Gathered in the table are 7 crystals of space group Pmma that contain sulfur, together with their lattice parameter b and lattice parameter a as calculated with VASP using PBE+D3(BJ).

```
crystal,b (Å),a (Å)
ZrMoS4,3.31,11.82
NbMoS4,3.23,11.87
TaWS4,3.23,11.99
WMoS4,3.15,12.10
VMoS4,3.14,11.73
ReMoS4,3.11,12.06
S,2.45,7.67
```

Across the table, the lattice parameter a and the lattice parameter b appear largely unrelated. The lattice parameter a spans the range from 7.67 Å for S to 12.10 Å for WMoS4.